## Calculated maximum atomic spin moment and gap between filled and empty levels of point defects in crystals that contain nitrogen

For 9 point defects in crystals that contain nitrogen, maximum atomic spin moment and gap between filled and empty levels were calculated with PBE using VASP. The results are given below. All structures were first relaxed with PBEsol and then used as input.

```
crystal    crystal structure                                      defect  max. spin moment of an atom (μB)  gap between filled and empty levels (eV)
Si2GeN4                   Pm  Ge vacancy (site 2 of 2), cell of 27 atoms                               0.7                                     0.000
BN                         –          B vacancy, sheet, cell of 31 atoms                               0.5                                     0.153
MgGa2GeN4                I-4                Ge vacancy, cell of 39 atoms                               0.5                                     0.282
GaIn5N6                 P3m1  In vacancy (site 2 of 5), cell of 35 atoms                               0.5                                     0.000
Ge2SiN4                I-42d                Si vacancy, cell of 27 atoms                               0.5                                     0.107
SiGe5N8                   Pm                   C-doped, cell of 28 atoms                               0.4                                     0.466
SiGeSnN4                  Pm                                     6.25% C                               0.4                                     0.847
Si3N4                  I-43d                   C-doped, cell of 28 atoms                               0.3                                     0.881
Ca2IN                   R-3m                 I vacancy, cell of 27 atoms                               0.0                                     0.439
```

Maximum atomic spin moment and gap between filled and empty levels tend to move in opposite directions here. Crystals with a larger maximum atomic spin moment mostly show a smaller gap between filled and empty levels. Compared with the I vacancy in Ca2IN, SiGeSnN4 with 6.25% C has a larger maximum atomic spin moment (0.4 μB against 0.0 μB) but a larger gap between filled and empty levels (0.847 eV against 0.439 eV), contrary to the tendency.